Calculated band gap, longitudinal speed of sound and Poisson's ratio across crystals of space group P6_3mc that contain nitrogen

The values of band gap, longitudinal speed of sound and Poisson's ratio in the table come from PBEsol calculations in the unnamed code on 6 crystals of space group P6_3mc that contain nitrogen.

| crystal | band gap (eV) | longitudinal speed of sound (km/s) | Poisson's ratio |
|---|---|---|---|
| MoN | 0.0 | 8.54 | 0.24 |
| WMo3N4 | 0.0 | 7.82 | 0.25 |
| AlGaInN3 | 0.9 | 7.02 | 0.29 |
| Ga2InN3 | 0.6 | 6.48 | 0.29 |
| H4NF | 6.2 | 6.36 | 0.41 |
| CuSeCN | 1.8 | 4.32 | 0.36 |

Where the band gap is larger, the Poisson's ratio is usually higher too.